We calculated the change in volume per atom and distance to the site's neighbours of 13 point defects in crystals that contain sulfur with rev-vdW-DF2 in VASP 6.6.1. The results are collected in the table below.

| crystal | crystal structure | defect | change in volume (%) | mean distance to neighbours (Å) |
|---|---|---|---|---|
| GeSb2Te2S2 | R3m | Sn-doped, cell of 28 atoms | 1.494 | 3.01 |
| In4Se3S | P3m1 | 16.7% Br | 0.069 | 2.94 |
| TaWS4 | P-3m1 | 12.5% As | 0.273 | 2.80 |
| Al8Se7S | Pm | Sb-doped, cell of 32 atoms | 0.911 | 2.65 |
| NbW3SeS7 | P3m1 | Br-doped, cell of 36 atoms | −0.136 | 2.64 |
| Pt2TeSeS2 | P3m1 | 12.5% Ga | 1.163 | 2.63 |
| ZrHf2Se4S2 | P3m1 | Mo-doped, cell of 36 atoms | −2.052 | 2.54 |
| W3MoSe5S3 | P3m1 | Cl-doped, cell of 36 atoms | −0.676 | 2.51 |
| Mo2SeS3 | P3m1 | P-doped, cell of 24 atoms | −1.478 | 2.42 |
| PdSeS | Pca2_1 | 25% P | −8.257 | 2.38 |
| W2Se3S | P3m1 | N-doped, cell of 24 atoms | −1.607 | 2.02 |
| GaS | R-3m | 7.14% C | −2.447 | 2.01 |
| MoTeS | P6_3mc | N-doped, cell of 24 atoms | −0.932 | 2.00 |

- The change in volume per atom and the distance to the site's neighbours tend to rise together: a larger change in volume per atom usually goes with a larger distance to the site's neighbours.
- The tendency does not hold for Pt2TeSeS2 with 12.5% Ga and In4Se3S with 16.7% Br. For Pt2TeSeS2 with 12.5% Ga, the change in volume per atom is 1.163 % and the distance to the site's neighbours is 2.63 Å. For In4Se3S with 16.7% Br, they are 0.069 % and 2.94 Å. So Pt2TeSeS2 with 12.5% Ga has the larger change in volume per atom but the smaller distance to the site's neighbours.
- The largest change in volume per atom in the table belongs to Sn-doped GeSb2Te2S2 (1.494 %), and the smallest to PdSeS with 25% P (−8.257 %).